For 7 crystals that contain gallium, the volume per atom and refractive index were calculated with PBEsol using VASP. The results are tabulated below.

\begin{tabular}{lrrr}
\hline
crystal & structure & volume per atom (Å³) & long-wavelength refractive index \\
\hline
AlGa3O6 & Pm & 10.039 & 2.0 \\
AlGaH6 & Imma & 11.843 & 2.2 \\
GaAlN2 & P3m1 & 10.920 & 2.3 \\
AlGaCu2O4 & P2/m & 10.438 & 2.4 \\
ZnGa2S4 & I-4 & 20.362 & 2.5 \\
ScGaN2 & R3m & 12.826 & 2.6 \\
Al3GaAs2P2 & Pm & 21.587 & 3.1 \\
\hline
\end{tabular}

Crystals with a higher refractive index mostly had a larger volume per atom as well. An exception appeared between AlGaCu2O4 and AlGaH6. The refractive index was 2.4 for AlGaCu2O4 and 2.2 for AlGaH6, but the volume per atom was 10.438 Å³ and 11.843 Å³, so the volume per atom of AlGaCu2O4 was smaller. Al3GaAs2P2 had the largest volume per atom, at 21.587 Å³, and AlGa3O6 the smallest, at 10.039 Å³.